### A table of volume per atom and formation energy for crystals that contain molybdenum

For 8 crystals that contain molybdenum I computed the volume per atom and formation energy with SCAN in VASP 6.6.1. The table gives the results. I list the mean atomic mass for reference. It comes from the formula, not from the calculations.

\begin{tabular}{lrrr}
\hline
crystal & volume per atom (Å³) & formation energy (eV/atom) & mean atomic mass (u) \\
\hline
TiMo2N (P4/nmm) & 12.73 & -0.89 & 63.4 \\
TiMoSi2 (Pmm2) & 14.41 & -0.37 & 50.0 \\
VMoSi2 (Pmmm) & 13.45 & -0.18 & 50.8 \\
Ta2Mo3 (C2/m) & 16.27 & -0.11 & 129.9 \\
Nb2Mo3 (C2/m) & 16.37 & -0.08 & 94.7 \\
TaCo6Mo (P-6m2) & 11.27 & -0.01 & 78.8 \\
NiMo3 (Cu3Au type) & 14.18 & 0.15 & 86.6 \\
MoSiC2 (P-4m2) & 11.70 & 0.43 & 37.0 \\
\hline
\end{tabular}

The highest formation energy I found is that of MoSiC2 (0.43 eV/atom). The lowest formation energy is that of TiMo2N (−0.89 eV/atom). The formation energy and the volume per atom do not appear to be related in any clear way here.